Computed outward shift of the neighbours, maximum shift of a host atom and defect formation energy of germanium vacancies in crystals that contain germanium

Covered here: 18 germanium vacancies in crystals that contain germanium, each with its outward shift of the neighbours, maximum shift of a host atom and defect formation energy as calculated by SevenNet-0 in SevenNet.

```
crystal     crystal structure                                                defect  mean outward shift of neighbours (Å)  max. shift of a host atom (Å)  defect formation energy (eV)
Nb3Ge                   Pm-3n                          Ge vacancy, cell of 31 atoms                                   0.0                          0.054                         3.510
GeO2                     Pbcn                          Ge vacancy, cell of 23 atoms                                   0.1                          0.136                         6.196
NiPd2RuGe2              P-4m2                          Ge vacancy, cell of 23 atoms                                  −0.1                          0.155                         2.506
SiGeO4                   Cmmm                          Ge vacancy, cell of 23 atoms                                   0.1                          0.158                        10.918
Sr2Ni2SiGe               Pmm2                          Ge vacancy, cell of 23 atoms                                   0.3                          0.266                         2.000
GeBi2Te4                    –                   Ge vacancy, sheet, cell of 27 atoms                                   0.0                          0.273                         0.738
Si3Ge2                   C2/m  Ge vacancy (next to 1 Ge and 3 Si), cell of 29 atoms                                  −0.3                          0.285                         2.282
Si7Ge3                   Imm2            Ge vacancy (site 1 of 2), cell of 29 atoms                                  −0.3                          0.298                         2.421
Si3Ge4                    R3m            Ge vacancy (site 6 of 8), cell of 41 atoms                                  −0.3                          0.323                         1.353
Ge                   P6_3/mmc            Ge vacancy (site 1 of 2), cell of 31 atoms                                  −0.3                          0.369                         1.069
Si2GeSn3                 P3m1                          Ge vacancy, cell of 23 atoms                                  −0.4                          0.372                         0.873
SiGe7                    Amm2            Ge vacancy (site 1 of 5), cell of 31 atoms                                  −0.3                          0.382                         1.694
Si2Ge13Sn                P3m1           Ge vacancy (site 8 of 13), cell of 63 atoms                                  −0.4                          0.428                         0.562
SiGe2Sn                   R3m  Ge vacancy (next to 1 Si and 3 Sn), cell of 27 atoms                                  −0.4                          0.462                         0.526
Si3Ge2SnC2               P3m1            Ge vacancy (site 2 of 2), cell of 31 atoms                                  −0.4                          0.468                         0.435
ZnGeAsN                  P3m1                          Ge vacancy, cell of 35 atoms                                   0.6                          0.634                         1.447
Ge4SnC3                  P3m1            Ge vacancy (site 4 of 4), cell of 31 atoms                                   0.2                          0.665                         0.347
SiGeSn2                   R3m                          Ge vacancy, cell of 27 atoms                                  −0.5                          2.257                        −0.278
```

Sorting by defect formation energy shows a tendency: the higher the defect formation energy, the smaller the maximum shift of a host atom, with some departures. For the Ge vacancy in SiGe7 (defect formation energy 1.694 eV, maximum shift of a host atom 0.382 Å) and the Ge vacancy in GeBi2Te4 (defect formation energy 0.738 eV, maximum shift of a host atom 0.273 Å), the tendency fails: the higher defect formation energy belongs to the Ge vacancy in SiGe7, yet its maximum shift of a host atom is larger.

Averaged over the 6 crystals that contain tin, the maximum shift of a host atom is 0.775 Å. For the rest, it is 0.278 Å. At 2.257 Å, the maximum shift of a host atom of the Ge vacancy in SiGeSn2 is the largest listed. The Ge vacancy in Nb3Ge sits at the other end with 0.054 Å. Each defect is neutral, and its energy assumes atoms exchanged with the pure elements.